The table lists the minimum direct gap and mean nearest-neighbour distance of 13 single layers, calculated with r2SCAN in the unnamed plane-wave code.

```json
[
  {"crystal": "ThTe2I2", "minimum direct gap (eV)": 1.79, "mean nearest-neighbour distance (Å)": 3.0053},
  {"crystal": "MoTe4Br", "minimum direct gap (eV)": 1.33, "mean nearest-neighbour distance (Å)": 2.7567},
  {"crystal": "ZnSn2O3", "minimum direct gap (eV)": 2.54, "mean nearest-neighbour distance (Å)": 2.1037},
  {"crystal": "SiSnSe3S", "minimum direct gap (eV)": 0.94, "mean nearest-neighbour distance (Å)": 2.4602},
  {"crystal": "Zr3HfS8", "minimum direct gap (eV)": 1.56, "mean nearest-neighbour distance (Å)": 2.5563},
  {"crystal": "IrBr3", "minimum direct gap (eV)": 2.14, "mean nearest-neighbour distance (Å)": 2.4979},
  {"crystal": "CdI2", "minimum direct gap (eV)": 3.26, "mean nearest-neighbour distance (Å)": 2.8165},
  {"crystal": "Ta2PdS5", "minimum direct gap (eV)": 0.20, "mean nearest-neighbour distance (Å)": 2.4352},
  {"crystal": "ThTe3", "minimum direct gap (eV)": 1.27, "mean nearest-neighbour distance (Å)": 2.9798},
  {"crystal": "PtSn2Se3S3", "minimum direct gap (eV)": 1.56, "mean nearest-neighbour distance (Å)": 2.5221},
  {"crystal": "LiNbCl6", "minimum direct gap (eV)": 2.53, "mean nearest-neighbour distance (Å)": 2.3758},
  {"crystal": "MgSnP2S6", "minimum direct gap (eV)": 2.64, "mean nearest-neighbour distance (Å)": 2.1856},
  {"crystal": "Ga2TeSe", "minimum direct gap (eV)": 1.73, "mean nearest-neighbour distance (Å)": 2.5040}
]
```

We saw no clear link between the mean nearest-neighbour distance and the minimum direct gap of these crystals. CdI2 had the largest minimum direct gap, 3.26 eV, and Ta2PdS5 the smallest, 0.20 eV.